# Calculated minimum direct gaps of crystals of three elements

We ran GLLB-SC calculations in GPAW 26.7.0 for 8 crystals of three elements. The table shows the resulting minimum direct gaps. All crystal structures had been relaxed with PBE before these calculations. The mean atomic mass was not computed. It is taken from each formula.

```
crystal,structure,mean atomic mass (u),minimum direct gap (eV)
Al2CdS4,spinel,42.09,4.0
AlGa2P3,Imm2,43.23,3.1
Tl3I2Br,P-6m2,157.81,3.6
GeSnO3,Amm2,47.87,3.6
AlGaO3,R3c,28.94,6.1
MgSiP2,I-42d,28.58,2.5
Ga3InN4,Pc,47.50,1.9
HfSiO4,F-43m,45.10,9.5
```

The minimum direct gap is largest for HfSiO4, with 9.5 eV, and smallest for Ga3InN4, with 1.9 eV. Knowing the minimum direct gap of a crystal here does not tell much about its mean atomic mass. Crystals that contain oxygen (3 of them) average 6.4 eV in minimum direct gap, the rest 3.0 eV.